This table covers 9 point defects in crystals that contain sulfur. For each crystal it gives maximum atomic spin moment and gap between filled and empty levels, as calculated with PBEsol in GPAW.

```
crystal    crystal structure                             defect  max. spin moment of an atom (μB)  gap between filled and empty levels (eV)
Mg4Se3S                   Pm         As-doped, cell of 32 atoms                               0.2                                      0.44
Cr2CdS4               spinel                           12.5% Co                               2.7                                      0.37
TaCu3S4                P-43m         Co-doped, cell of 32 atoms                               1.5                                      0.34
CaMgS2                  R-3m         Ga-doped, cell of 28 atoms                               0.3                                      0.13
Zn3SO6                    R3         Al-doped, cell of 40 atoms                               0.2                                      0.11
Li3BiS3                  R3c                             25% Pb                               0.1                                      0.00
MgZnSeS                 P3m1  Mg interstitial, cell of 49 atoms                               0.0                                      0.00
In2SeS                     –                      25% Sb, sheet                               0.1                                      0.00
BaNa4S2I2             P4/mmm                             25% Te                               0.2                                      0.00
```

The table shows a tendency. As the maximum atomic spin moment grows, the gap between filled and empty levels mostly grows as well. One exception is Co-doped TaCu3S4. Its maximum atomic spin moment of 1.5 μB exceeds the 0.2 μB of As-doped Mg4Se3S. Its gap between filled and empty levels, 0.34 eV, is nevertheless smaller than the 0.44 eV of As-doped Mg4Se3S.